**The band gap, ionisation energy and electron affinity of films that contain aluminium**

The table below lists the band gap, ionisation energy and electron affinity of 16 films that contain aluminium, all calculated at the PBE0@PBE level with GPAW. Structural relaxation had been carried out in advance with PBEsol.

| crystal | crystal structure | film | band gap (eV) | ionisation energy (eV) | electron affinity (eV) |
|---|---|---|---|---|---|
| Al2B3SbN6(11-20) | – | 9 Å, Sb at the surface | 4.97 | 6.09 | 1.1 |
| Li3Al2GaO6(100) | C2/m | 13.0 Å | 4.91 | 6.72 | 1.8 |
| LiAlO2(001) | P4_12_12 | 4.7 Å | 5.87 | 7.75 | 1.9 |
| AlIn4SbP4(100) | I-4 | 18.7 Å | 2.23 | 5.25 | 3.0 |
| AlAs(11-20) | wurtzite | 4.0 Å | 3.43 | 6.53 | 3.1 |
| AlP(10-10) | wurtzite | 10.0 Å | 3.23 | 6.54 | 3.3 |
| GaAlN2(11-20) | R3m | 4.7 Å | 3.34 | 6.67 | 3.3 |
| AlIn2Sb3(11-20) | P3m1 | 9.1 Å | 1.91 | 5.31 | 3.4 |
| AlInO3(100) | C2/m | 6.3 Å | 4.93 | 8.32 | 3.4 |
| AlInAs2(11-20) | R3m | 12.5 Å | 2.27 | 5.81 | 3.5 |
| InAlN2(11-20) | P3m1 | 5.0 Å | 2.52 | 6.35 | 3.8 |
| Al3GaP4(010) | Cm | 5.8 Å | 2.60 | 6.57 | 4.0 |
| AlGaIn2As3P(010) | Cm | 6.2 Å | 1.63 | 5.85 | 4.2 |
| AlInAsP(010) | Pm | 6.1 Å | 1.64 | 5.99 | 4.3 |
| Al2GaAs3(11-20) | P3m1 | 6.0 Å | 1.51 | 5.99 | 4.5 |
| Al2AsP(11-20) | R3m | 5.9 Å | 1.60 | 6.24 | 4.6 |

The ionisation energy is highest for AlInO3(100), with 8.32 eV, and lowest for AlIn4SbP4(100), with 5.25 eV. A higher ionisation energy tends to accompany a larger band gap in this table. The tendency does not hold for Al3GaP4(010) and Al2B3SbN6(11-20). Although the ionisation energy of Al3GaP4(010) is higher (6.57 eV as against 6.09 eV), its band gap of 2.60 eV is smaller than the 4.97 eV of Al2B3SbN6(11-20). Consider Al2B3SbN6(11-20) and Al2GaAs3(11-20). Their ionisation energies are nearly equal, 6.09 eV against 5.99 eV, whereas their band gaps, 4.97 eV against 1.51 eV, are not.